**A survey of band gap, layer spacing and energy above the bulk in sheets that contain iodine**

The table below lists the calculated band gap, layer spacing and energy above the bulk of 11 sheets that contain iodine. All values were obtained with PBE+D3(BJ) in GPAW 26.7.0.

| crystal | form | band gap (eV) | layer spacing (Å) | energy above the bulk (J/m²) |
|---|---|---|---|---|
| MgI2 | 3 layers | 3.60 | 6.84 | 0.22 |
| PbI2 | 2 layers | 2.43 | 7.00 | 0.21 |
| Sb2I3Cl3 | 2 layers | 1.76 | 6.47 | 0.21 |
| WMoAs2I2 | 2 layers | 0.00 | 12.88 | 0.60 |
| ZrPI | 3 layers | 0.00 | 6.31 | 0.64 |
| Hg2PI | 3 layers | 0.00 | 7.70 | 0.31 |
| YCI | 2 layers | 0.00 | 10.38 | 0.29 |
| NiICl | 2 layers | 0.00 | 6.09 | 0.33 |
| IrAsI | 2 layers | 0.00 | 5.44 | 0.83 |
| AlCuAsI | 2 layers | 0.00 | 6.97 | 0.54 |
| LaYC2I2 | 2 layers | 0.00 | 10.58 | 0.26 |

The table points to an inverse tendency: the band gap mostly declines as the energy above the bulk grows. The tendency does not hold everywhere. For MgI2, the energy above the bulk is 0.22 J/m², above the 0.21 J/m² of Sb2I3Cl3, but the band gap of MgI2, 3.60 eV, is larger than that of Sb2I3Cl3, 1.76 eV. Averaged over the 3 crystals that contain arsenic, the energy above the bulk is 0.66 J/m². For the remainder, the average is 0.31 J/m².